# Point defects in crystals that contain oxygen: gap between filled and empty levels and maximum atomic spin moment

This table covers 11 point defects in crystals that contain oxygen. It shows the gap between filled and empty levels and maximum atomic spin moment of each. The values were computed with PBEsol0, using the unnamed plane-wave code. The structures used here come from a relaxation with PBEsol.

| crystal | crystal structure | defect | gap between filled and empty levels (eV) | max. spin moment of an atom (μB) |
|---|---|---|---|---|
| Mg3MnO4 | C2/m | Mg-on-Mn antisite, cell of 32 atoms | 4.51 | 4.2 |
| ScFeO3 | R32 | O vacancy (next to 2 Fe and 2 Sc), cell of 39 atoms | 2.14 | 4.0 |
| NiSb2O4 | P4_2/mbc | O vacancy (next to 2 Ni and 1 Sb), cell of 27 atoms | 1.64 | 1.7 |
| Zr2HfTiO8 | C222 | Zr vacancy, cell of 35 atoms | 1.22 | 0.9 |
| GaCuW2O8 | P2 | W vacancy (6-fold site), cell of 23 atoms | 1.89 | 0.9 |
| ScGa2InO6 | R3 | In vacancy, cell of 39 atoms | 1.58 | 0.6 |
| Zr2HfGeO8 | Pm | Ga-doped, cell of 24 atoms | 1.28 | 0.6 |
| La2O3 | C2/m | 25% Ba, −4.5% biaxial strain in the (11-20) plane | 1.03 | 0.5 |
| ZrHfSiGeO8 | I-4 | Ta-doped, cell of 48 atoms | 2.72 | 0.4 |
| Li5TaO5 | C2/m | W-doped, cell of 66 atoms | 2.31 | 0.4 |
| Al2GaInO6 | Cm | Pb-doped, cell of 40 atoms | 1.55 | 0.3 |

Knowing the maximum atomic spin moment does not help to predict the gap between filled and empty levels for these crystals. The gap between filled and empty levels ranges from 1.03 eV to 4.51 eV. The low end is La2O3 with 25% Ba. The high end is the Mg-on-Mn antisite in Mg3MnO4.